## Crystals of three elements and their calculated elastic constant C12, Debye temperature, minimum direct gap and elastic constant C11

The following values are calculated, not measured: elastic constant C12, Debye temperature, minimum direct gap and elastic constant C11 for 9 crystals of three elements, obtained with r2SCAN in VASP 6.6.1.

| crystal | structure | C12 (GPa) | elastic Debye temperature (K) | minimum direct gap (eV) | C11 (GPa) |
|---|---|---|---|---|---|
| SnPb3Te4 | Pm-3m | 6.05 | 192 | 0.3 | 117.2 |
| GaAgSe2 | I-42d | 50.05 | 204 | 0.8 | 77.8 |
| AlCuTe2 | I-42d | 43.43 | 252 | 1.7 | 79.8 |
| BeGeAs2 | I-42d | 49.59 | 420 | 1.4 | 134.4 |
| MgAgF3 | cubic perovskite | 56.36 | 428 | 3.2 | 174.1 |
| SrAs2O6 | P-31m | 114.91 | 527 | 4.6 | 299.9 |
| CaSnO3 | cubic perovskite | 88.11 | 600 | 3.6 | 342.1 |
| CaGeO3 | cubic perovskite | 127.00 | 782 | 2.7 | 363.9 |
| CaSiO3 | cubic perovskite | 170.00 | 1002 | 5.9 | 390.9 |

There is a general tendency for the Debye temperature to be higher in crystals whose elastic constant C11 is higher, with some departures. Compare SnPb3Te4 with GaAgSe2. The elastic constant C11 is 117.2 GPa for SnPb3Te4 and 77.8 GPa for GaAgSe2, so it is higher for SnPb3Te4, yet the Debye temperature of SnPb3Te4, 192 K, is lower than the 204 K of GaAgSe2.

The elastic constant C11 ranges from 77.8 GPa for GaAgSe2 to 390.9 GPa for CaSiO3. For the 4 crystals that contain oxygen, the elastic constant C11 averages 349.2 GPa. The remaining crystals average 116.7 GPa. Going down the group in the series CaSiO3 390.9 GPa, CaGeO3 363.9 GPa, CaSnO3 342.1 GPa, the elastic constant C11 decreases at every step.